The table lists the defect formation energy, outward shift of the neighbours and maximum shift of a host atom of 14 point defects in crystals that contain aluminium, calculated with PET-MAD-S 1.6 in UPET.

```
crystal     crystal structure                                                             defect  defect formation energy (eV)  mean outward shift of neighbours (Å)  max. shift of a host atom (Å)
Sc2AlN3                  C2/m                         N vacancy (next to 6 Sc), cell of 35 atoms                         4.980                                 0.052                          0.056
Al2GaAs2P                P3m1                Al vacancy (next to 1 As and 3 P), cell of 23 atoms                         4.859                                -0.026                          0.235
NbAlRu2               Heusler                                       Nb vacancy, cell of 31 atoms                         4.259                                 0.029                          0.076
Al5Ga2As7                  C2                                       Ga vacancy, cell of 27 atoms                         4.151                                -0.123                          0.152
AlGa5As3P3                 Pm                          P vacancy (site 1 of 3), cell of 23 atoms                         3.556                                -0.101                          0.584
Al5GaSb3P3                 Cm                         Al vacancy (site 3 of 5), cell of 23 atoms                         2.269                                -0.264                          0.516
Al5Co2               P6_3/mmc               Al vacancy (next to 6 Al and 6 Co), cell of 27 atoms                         2.091                                -0.054                          0.165
TaNbAl6                  Cmmm                  Ta-on-Al antisite (site 2 of 3), cell of 32 atoms                         1.339                                 0.002                          0.042
TiNbAl6                  C2/m  Ti-on-Al antisite (next to 8 Al, 3 Nb and 1 Ti), cell of 24 atoms                         0.914                                -0.003                          0.041
MgAl3                    Cmmm              Al vacancy (next to 10 Al and 2 Mg), cell of 31 atoms                         0.700                                -0.022                          0.141
Ti2Al9W                P4/mmm                   W-on-Al antisite (site 3 of 4), cell of 24 atoms                         0.379                                -0.031                          0.049
AlCo                CsCl type                                       Co vacancy, cell of 31 atoms                         0.099                                -0.060                          0.060
AlGaIn2Sb4              P-4m2                                In-on-Ga antisite, cell of 32 atoms                        -0.037                                 0.125                          0.127
AlInSbP                   R3m                                       Sb vacancy, cell of 27 atoms                        -0.087                                -0.168                          1.061
```

In most cases, a crystal with a larger maximum shift of a host atom has a smaller outward shift of the neighbours. The In-on-Ga antisite in AlGaIn2Sb4 runs against this: its maximum shift of a host atom is larger than that of the Ti-on-Al antisite in TiNbAl6 (0.127 Å against 0.041 Å), yet its outward shift of the neighbours is larger (0.125 Å against -0.003 Å).

The Al vacancy in Al2GaAs2P and the Co vacancy in AlCo form a further exception: the Al vacancy in Al2GaAs2P has the larger maximum shift of a host atom (0.235 Å against 0.060 Å), yet its outward shift of the neighbours is larger than that of the Co vacancy in AlCo (-0.026 Å against -0.060 Å). A mean outward shift of the neighbours of -0.140 Å holds for the 4 crystals that contain phosphorus, and one of -0.008 Å for the others. Energies are for neutral defects and refer to the pure elements as the source and sink of atoms.